We calculated the maximum atomic spin moment and density of states near the Fermi level of 10 crystals that contain nitrogen using SCAN as implemented in VASP 6.6.1. The table below collects the values.

```
crystal,structure,max. spin moment of an atom (μB),DOS within 0.2 eV of the Fermi level (states/eV per atom)
AlFeAsN,P3m1,3.8,0.506
ZrHfCrN3,I4mm,3.0,0.285
CrN,rock salt,2.8,0.185
Cr4CN3,Pm-3m,2.8,0.401
TiVCrN3,P3m1,2.7,0.434
HfTiCrN3,I4mm,2.4,0.320
Hf3VCN3,Amm2,1.7,0.244
Zr3VCN3,Amm2,1.6,0.269
Hf2RuSiN4,Pmmm,1.3,0.179
Ti4CrN5,R-3m,0.0,0.695
```

No crystal in the table exceeded the density of states near the Fermi level of Ti4CrN5, which came to 0.695 states/eV per atom, and none fell below the 0.179 states/eV per atom of Hf2RuSiN4. Across these crystals, the maximum atomic spin moment and the density of states near the Fermi level appeared to vary independently. Averaged over the 3 crystals that contain titanium, the density of states near the Fermi level came to 0.483 states/eV per atom. For the others it was 0.296 states/eV per atom.